Calculated band gap and mean nearest-neighbour distance of crystals that contain yttrium

Listed below are the band gap and mean nearest-neighbour distance of 9 crystals that contain yttrium, as calculated with PBE in VASP. No calculation is required for the mean atomic mass, which is determined by the formula.

| crystal | structure | band gap (eV) | mean nearest-neighbour distance (Å) | mean atomic mass (u) |
|---|---|---|---|---|
| LuYAl2O6 | Imm2 | 4.553 | 1.9638 | 41.4 |
| YAlN2 | Cm | 1.762 | 2.0018 | 36.0 |
| Y2AlInN4 | P-4m2 | 0.167 | 2.1359 | 47.0 |
| NaYO2 | I4_1/amd | 4.205 | 2.2995 | 36.0 |
| LaYN2 | P4/mmm | 0.000 | 2.5609 | 64.0 |
| Y2Cl3 | C2/m | 0.760 | 2.7428 | 56.8 |
| YAlSi | Cmcm | 0.000 | 2.7497 | 48.0 |
| YS | rock salt | 0.000 | 2.7638 | 60.5 |
| Y2GaCd2As | Amm2 | 0.000 | 2.9537 | 91.2 |

In most cases, the mean atomic mass is lower where the band gap is larger. Counter to the trend, LuYAl2O6 shows a mean atomic mass of 41.4 u, which is higher than the 36.0 u found for YAlN2, even though LuYAl2O6 has the larger band gap (4.553 eV against 1.762 eV).

These calculations leave open whether every crystal listed can actually be prepared. Some of them exist only on paper.